### Computed minimum direct gaps of crystals that contain iodine

We calculated the minimum direct gaps of 13 crystals that contain iodine with LDA. The runs were done in VASP. The table below collects the results. All structures had been relaxed with r2SCAN+D3(BJ) before these calculations. The calculations do not produce the mean atomic mass. We obtain it from the formula of each crystal.

```
crystal,mean atomic mass (u),minimum direct gap (eV)
SnPbI6 (R3),136,0.743
TeI (C2/m),127,0.820
ZnH10C10I4N2 (P2_1/c),27,1.094
Hg3AsSe3SI (P6_3mc),119,1.156
H2C9S2I2N2 (P-1),27,1.410
BiSeI (Pnma),138,1.425
BiSI (Pnma),123,1.652
BiSbI6 (P312),137,1.823
HgI2 (Cmc2_1),151,1.975
BiIO (Pnma),117,1.991
PbI2 (CdI2 type),154,2.060
H9C14I (Pnma),13,2.492
YSbI6 (R3),122,2.575
```

No systematic dependence of the mean atomic mass on the minimum direct gap appears in these data. YSbI6 has the largest minimum direct gap in the table, at 2.575 eV. SnPbI6 has the smallest, at 0.743 eV. H2C9S2I2N2 and BiSeI nearly match in minimum direct gap (1.410 eV against 1.425 eV). In mean atomic mass they differ clearly (27 u against 138 u).